### Change in volume per atom, maximum gap near the Fermi level and distance to the site's neighbours of barium-doped crystals

The table lists change in volume per atom, maximum gap near the Fermi level and distance to the site's neighbours for 14 barium-doped crystals. All values were calculated with r2SCAN in VASP.

\begin{tabular}{lrrrrr}
\hline
crystal & crystal structure & defect & change in volume (\%) & max. gap near the Fermi level (eV) & mean distance to neighbours (Å) \\
\hline
K2NbSbO6 & Pmm2 & Ba-doped, cell of 40 atoms & 2.893 & 0.87 & 2.822 \\
K4CdAs2 & R-3m & Ba-doped, cell of 28 atoms & -0.267 & 0.95 & 3.766 \\
Hf3N4 & I-43d & Ba-doped, cell of 28 atoms & 10.585 & 1.70 & 2.672 \\
KNbO3 & Amm2 & Ba-doped, cell of 30 atoms & -0.548 & 2.10 & 2.820 \\
Sr4Te3S & Pm-3m & Ba-doped, cell of 32 atoms & 1.214 & 2.24 & 3.364 \\
K2TaNbO6 & Fm-3m & Ba-doped, cell of 40 atoms & 1.008 & 2.35 & 2.819 \\
LiTaO3 & R3c & Ba-doped, cell of 40 atoms & 4.583 & 2.41 & 2.463 \\
Sr3Sc2O6 & I4/mmm & Ba-doped, cell of 33 atoms & 1.745 & 2.76 & 2.716 \\
SrS & rock salt & Ba-doped, cell of 32 atoms & 1.282 & 2.87 & 3.106 \\
K2ZrO3 & Pnma & Ba-doped, cell of 24 atoms & 1.751 & 4.15 & 2.754 \\
KLaO2 & R-3m & Ba-doped, cell of 28 atoms & 1.624 & 4.22 & 2.645 \\
Y3ScO6 & R3 & Ba-doped, cell of 30 atoms & 2.331 & 4.77 & 2.654 \\
LaYAl2O6 & R32 & Ba-doped, cell of 40 atoms & 1.718 & 4.82 & 2.579 \\
PbF2 & fluorite & Ba-doped, cell of 24 atoms & 1.678 & 5.12 & 2.640 \\
\hline
\end{tabular}

The largest maximum gap near the Fermi level is found for Ba-doped PbF2, with 5.12 eV. The smallest is found for Ba-doped K2NbSbO6, with 0.87 eV. Crystals with a larger distance to the site's neighbours mostly have a smaller maximum gap near the Fermi level. An exception: Ba-doped SrS has a larger distance to the site's neighbours than Ba-doped Hf3N4 (3.106 Å against 2.672 Å), yet its maximum gap near the Fermi level of 2.87 eV is larger than the 1.70 eV of Ba-doped Hf3N4.